Results: Young's modulus and volume per atom for crystals with the half-Heusler structure

This table holds the Young's modulus and volume per atom of 6 crystals with the half-Heusler structure, calculated with optB88-vdW in VASP. The mean atomic mass needs no calculation beyond the formula itself.

```
crystal	Young's modulus (GPa)	volume per atom (Å³)	mean atomic mass (u)
HfPtSi	167	18.940	133.9
LiMgBi	54	26.356	80.1
ZrPtSi	159	19.281	104.8
NbNiSi	178	15.213	59.9
TaNiSi	181	15.188	89.2
TiPtSi	174	17.125	90.3
```

Ranking the entries by volume per atom gives precisely the ranking by Young's modulus in reverse. I get the highest Young's modulus for TaNiSi, at 181 GPa, and the lowest Young's modulus for LiMgBi, at 54 GPa.